Volume per atom and isotopically pure lattice thermal conductivity at 300 K of crystals that contain aluminium: calculated values

We consider 6 crystals that contain aluminium. For each of them, volume per atom and isotopically pure lattice thermal conductivity at 300 K were calculated with PET-OMat-S, using UPET.

| crystal | volume per atom (Å³) | lattice thermal conductivity at 300 K, single isotopes (W/(m K)) |
|---|---|---|
| Al3GaAs2P2 (P-4m2) | 22.2 | 42 |
| Al2BP3 (P3m1) | 17.8 | 29 |
| AlGaIn2O6 (P-6m2) | 11.6 | 16 |
| AlGaBi2 (I-42d) | 33.8 | 13 |
| AlIn2BiAs2 (Cm) | 30.5 | 4 |
| GaAlN2 (Pmn2_1) | 11.2 | 121 |

Next we compare the volume per atom with the isotopically pure lattice thermal conductivity at 300 K. Crystals with a larger volume per atom mostly have a lower isotopically pure lattice thermal conductivity at 300 K. An example against the trend is Al3GaAs2P2 compared with AlGaIn2O6. With 22.2 Å³ against 11.6 Å³, Al3GaAs2P2 has the larger volume per atom. Its isotopically pure lattice thermal conductivity at 300 K, however, is higher: 42 W/(m K) against 16 W/(m K). Look at the column for the volume per atom. Its largest entry, 33.8 Å³, is that of AlGaBi2. Its smallest entry, 11.2 Å³, is that of GaAlN2. Not every crystal in this list may be possible to make. Calculations of this kind do not answer that question. Some exist only on paper.